### Calculated maximum zone-centre phonon frequency without LO shift, volume per atom, formation energy and minimum optical phonon frequency for crystals of three elements

Here is a table of 10 crystals of three elements with their maximum zone-centre phonon frequency without LO shift, volume per atom, formation energy and minimum optical phonon frequency, all calculated with PET-OMat-S in UPET.

```
crystal      structure  max. phonon at Γ, no LO shift (cm⁻¹)  volume per atom (Å³)  formation energy (eV/atom)  min. optical phonon at Γ (cm⁻¹)
VWSi      half-Heusler                                252.28                17.292                      0.5901                            171.2
VMnC2             Amm2                                794.12                 8.070                      0.2081                            180.2
VNi2Sb         Heusler                                177.21                13.954                     -0.0427                            100.4
AuBiSe2           R-3m                                140.72                24.703                     -0.1182                             45.0
GaIn5P6             Pm                                331.29                25.457                     -0.2509                             48.3
VFeAs2           P-3m1                                283.98                14.933                     -0.2535                            182.7
Ta3NbSi4          Pmm2                                392.00                16.137                     -0.2970                             62.1
Zn4Ni5Si        P4/mmm                                343.37                11.868                     -0.3108                             67.8
Al2RhMo         P4/mmm                                376.41                14.470                     -0.4842                             53.2
Mg3ZnTe4         Pm-3m                                174.90                26.146                     -0.6422                            -47.3
```

The minimum optical phonon frequency and the volume per atom broadly run in opposite directions here. A higher minimum optical phonon frequency usually means a smaller volume per atom, though not in every case. The trend does not hold everywhere. VWSi has a higher minimum optical phonon frequency than Al2RhMo (171.2 cm⁻¹ vs. 53.2 cm⁻¹), and still its volume per atom (17.292 Å³) is larger than that of Al2RhMo (14.470 Å³). The mean volume per atom is 13.562 Å³ for the 4 crystals that contain vanadium and 19.797 Å³ for all the others. In the table of phonon frequencies, a negative value stands for an imaginary frequency. When one appears, the structure is not stable in this form.